The table below lists the work function and density of states near the Fermi level of 10 films with (001) faces, calculated with rev-vdW-DF2 in VASP 6.6.1. For the structure relaxation, r2SCAN was used, which is not the method behind the values shown here.

| crystal | crystal structure | film | work function (eV) | DOS within 0.2 eV of the Fermi level (states/eV per atom) |
|---|---|---|---|---|
| CsO2(001) | I4/mmm | 7.1 Å | 4.19 | 2.38 |
| ZrAg(001) | P4/nmm | 6.5 Å | 4.17 | 2.11 |
| RhRu(001) | C2/m | 16.5 Å | 5.30 | 1.28 |
| TiGe2(001) | Fddd | 10.9 Å | 4.34 | 0.76 |
| CuPSe(001) | Pnma | 10.7 Å | 5.25 | 0.50 |
| NiGe(001) | Pnma | 11.5 Å | 4.66 | 0.46 |
| Sr2VO4(001) | I4/mmm | 12.6 Å | 2.08 | 0.37 |
| HfMo2Si6(001) | C222 | 19.5 Å | 4.43 | 0.37 |
| Ni2SiGe(001) | P2_1/m | 17.0 Å | 4.67 | 0.35 |
| TaC(001) | rock salt | 11.1 Å | 3.94 | 0.34 |

For these crystals, knowing the density of states near the Fermi level tells you little about the work function. Of all crystals in the table, RhRu(001) has the largest work function (5.30 eV), and Sr2VO4(001) has the smallest work function (2.08 eV).